### Table of formation energy, volume per atom, band gap and density for crystals of space group I-4 that contain oxygen

This section records the formation energy, volume per atom, band gap and density calculated for 6 crystals of space group I-4 that contain oxygen. All values came from PBEsol calculations carried out in VASP.

```
crystal    formation energy (eV/atom)  volume per atom (Å³)  band gap (eV)  density (g/cm³)
BaSrMo2O8                       −2.63                15.380          3.831             4.90
LaScNb2O8                       −3.17                12.236          3.458             5.63
Zr2HfTiO8                       −3.47                10.836          3.366             6.85
BeTeO4                          −1.43                14.944          2.676             3.72
Zr2TiNbO8                       −3.18                10.791          0.000             5.79
VCu4O4                          −1.06                11.001          0.000             6.19
```

Crystals with a larger band gap tended to have a larger volume per atom as well. Compared with BeTeO4, LaScNb2O8 had a larger band gap, 3.458 eV against 2.676 eV, and yet a smaller volume per atom, 12.236 Å³ against 14.944 Å³, contrary to the tendency.